This table holds calculated values of the maximum shift of a host atom and outward shift of the neighbours for 9 germanium vacancies. The calculations were done in LAMMPS 22 Jul 2025 at the Tersoff level.

```
crystal  crystal structure                                                                 defect  max. shift of a host atom (Å)  mean outward shift of neighbours (Å)
SiGe2                 P3m1                             Ge vacancy (site 7 of 8), cell of 47 atoms                           0.24                                   0.1
SiGe9                  R3m                             Ge vacancy (site 4 of 9), cell of 29 atoms                           0.20                                   0.1
Si5Ge3                Cmm2                   Ge vacancy (next to 1 Ge and 3 Si), cell of 31 atoms                           0.20                                   0.2
SiGe4                I-4m2                             Ge vacancy (site 2 of 5), cell of 49 atoms                           0.20                                   0.2
SiGe15                  Pm                            Ge vacancy (site 1 of 15), cell of 31 atoms                           0.12                                   0.1
Si3Ge5                  Cm                             Ge vacancy (site 1 of 5), cell of 31 atoms                           0.17                                   0.1
SiGe                  Imm2    Ge vacancy, −1% biaxial strain in the (001) plane, cell of 31 atoms                           0.59                                  -0.1
Si3Ge                 Cmcm  Ge vacancy, +2.4% biaxial strain in the (010) plane, cell of 31 atoms                           0.27                                   0.2
SiGe5                 Imm2                   Ge vacancy (next to 3 Ge and 1 Si), cell of 29 atoms                           0.18                                   0.1
```

In this table, the maximum shift of a host atom and the outward shift of the neighbours show no clear relation to each other.